## Lattice parameter c, maximum zone-centre phonon frequency without LO shift and minimum optical phonon frequency of crystals of space group R-3 that contain hydrogen

The table lists the lattice parameter c, maximum zone-centre phonon frequency without LO shift and minimum optical phonon frequency of 7 crystals of space group R-3 that contain hydrogen. All values were calculated with SevenNet-l3i5 in SevenNet.

| crystal | c (Å) | max. phonon at Γ, no LO shift (cm⁻¹) | min. optical phonon at Γ (cm⁻¹) |
|---|---|---|---|
| TaNbH2O6 | 14.496 | 1301.59 | −1477.39 |
| MoSnH2O6 | 14.500 | 1267.88 | −1514.25 |
| MoGeH2O6 | 13.872 | 1280.26 | −1537.57 |
| NbBiH2O6 | 14.970 | 1275.13 | −1502.56 |
| MoSiH2O6 | 13.603 | 1358.31 | −1622.66 |
| ZnGeH6 | 12.090 | 1560.90 | 106.76 |
| ZrMoH2O6 | 14.768 | 1322.36 | −1531.69 |

In most cases a higher maximum zone-centre phonon frequency without LO shift goes with a smaller lattice parameter c. This is a tendency, not a law. Compare ZrMoH2O6 and MoGeH2O6. The maximum zone-centre phonon frequency without LO shift of ZrMoH2O6 is higher: 1322.36 cm⁻¹ against 1280.26 cm⁻¹. But its lattice parameter c is larger: 14.768 Å against 13.872 Å. Series: MoSiH2O6 13.603 Å, MoGeH2O6 13.872 Å, MoSnH2O6 14.500 Å. One element is replaced by the next one down its group. Each time the lattice parameter c grows.

A frequency listed with a minus sign is imaginary. The structure with such a mode is not stable in this form.